Crystals of space group Fm-3m: effective electron mass, density, band gap and volume per atom

Below are the calculated effective electron mass, density, band gap and volume per atom of 8 crystals of space group Fm-3m. All values were obtained with r2SCAN in VASP.

| crystal | electron mass (mₑ) | density (g/cm³) | band gap (eV) | volume per atom (Å³) |
|---|---|---|---|---|
| K3Sb | 0.16 | 2.62 | 1.328 | 37.829 |
| Cs2NaAlCl6 | 0.45 | 3.23 | 4.899 | 27.127 |
| Cs3YBr6 | 0.41 | 3.44 | 4.772 | 46.715 |
| Rb2MnF6 | 3.15 | 3.74 | 3.581 | 16.780 |
| CsTlCl3 | 0.32 | 4.23 | 1.249 | 34.796 |
| YAg3Br6 | 0.37 | 4.50 | 0.620 | 32.889 |
| Sr2AlSbO6 | 0.32 | 5.94 | 3.017 | 11.748 |
| Sr2AlBiO6 | 0.21 | 6.69 | 0.661 | 12.580 |

Of the crystals listed, Cs3YBr6 has the largest volume per atom (46.715 Å³) and Sr2AlSbO6 the smallest volume per atom (11.748 Å³). The volume per atom is mostly smaller where the density is higher, though not in every case. The tendency does not hold for CsTlCl3 and Cs2NaAlCl6. Although CsTlCl3 has the higher density, 4.23 g/cm³ compared with 3.23 g/cm³, its volume per atom of 34.796 Å³ is larger than the 27.127 Å³ of Cs2NaAlCl6. For CsTlCl3 the volume per atom is the larger, yet the density is also the higher. This is explained by the mean atomic mass: 88.73 u for CsTlCl3, compared with 52.85 u for Cs2NaAlCl6. One more deviation occurs between YAg3Br6 and Rb2MnF6. Despite the higher density of YAg3Br6 (4.50 g/cm³, compared with 3.74 g/cm³ for Rb2MnF6), its volume per atom is larger: 32.889 Å³ against 16.780 Å³. YAg3Br6 is the denser of the two, although its volume per atom is larger than that of Rb2MnF6. The reason is the mean atomic mass, which is 89.19 u for YAg3Br6 against 37.76 u for Rb2MnF6. Averaged over the 3 crystals that contain aluminium, the volume per atom is 17.152 Å³, against 33.802 Å³ for the rest.